Minimum direct gaps of crystals that contain silicon

The table below collects the minimum direct gaps for 14 crystals that contain silicon, computed with LDA in VASP 6.6.1. One thing to keep in mind is that the structures were relaxed beforehand with a different method, HSE06. As for the mean atomic mass, that's read straight off the formula rather than computed.

| crystal | minimum direct gap (eV) | mean atomic mass (u) |
|---|---|---|
| Ag2SiSe3 (Cmc2_1) | 0.65 | 80 |
| Cd4SiGeO8 (P2/m) | 0.83 | 48 |
| ZnSiAs2 (I-42d) | 0.98 | 61 |
| Cu2SiS3 (Cmc2_1) | 1.49 | 42 |
| CdSiN2 (Pna2_1) | 2.20 | 42 |
| SiGe5N8 (Pm) | 2.69 | 36 |
| SnSiO4 (F-43m) | 3.02 | 35 |
| TiSiO4 (P2_1) | 3.61 | 23 |
| SiGeO4 (P2_1) | 3.85 | 27 |
| SiGeN2O (Cc) | 3.90 | 29 |
| SiGeO4 (F-43m) | 4.31 | 27 |
| TiSiO4 (F-43m) | 4.35 | 23 |
| Si3N4 (P6_3/m) | 4.38 | 20 |
| HfSiO4 (F-43m) | 4.70 | 45 |

Broadly, crystals with a higher mean atomic mass have a smaller minimum direct gap, though not every pair follows this. Take HfSiO4 and TiSiO4 (P2_1), though. The mean atomic mass of HfSiO4 is higher, 45 u to 23 u, but its minimum direct gap, at 4.70 eV, is larger than the 3.61 eV of TiSiO4 (P2_1). On average, the 8 crystals that contain oxygen come to a minimum direct gap of 3.57 eV, while the remaining crystals average 2.06 eV.